For this exercise we calculated the surface energy and work function of 8 films that contain iridium with PBEsol, using the unnamed code, and collected the results in the table.

| crystal | crystal structure | film | surface energy (J/m²) | work function (eV) |
|---|---|---|---|---|
| IrRuSi2(110) | P4/mmm | 19.0 Å | 0.8 | 4.88 |
| Lu4Zn2CuIr(10-10) | R-3m | 5.5 Å | 1.5 | 3.44 |
| Sc2PtIr(110) | P4/mmm | 4.5 Å | 1.6 | 3.74 |
| Ir3W(10-10) | P6_3/mmc | 9.5 Å | 3.3 | 5.15 |
| Al2CoIr(110) | Heusler | 12.4 Å | 2.2 | 5.01 |
| VIr3(111) | Cu3Au type | 6.6 Å | 2.9 | 5.41 |
| Al4CoIr2(0001) | R-3m | 13.3 Å | 1.6 | 4.47 |
| Mn2CoIrGe2(11-20) | P-6m2 | 4.1 Å | 1.7 | 4.71 |

Crystals with a larger work function mostly have a higher surface energy as well, although this is a tendency rather than a strict rule. A counterexample is found in IrRuSi2(110) and Sc2PtIr(110): 4.88 eV against 3.74 eV in work function, so IrRuSi2(110) has the larger work function, but 0.8 J/m² against 1.6 J/m² in surface energy, so its surface energy is lower. The surface energy is highest for Ir3W(10-10), at 3.3 J/m², and lowest for IrRuSi2(110), at 0.8 J/m².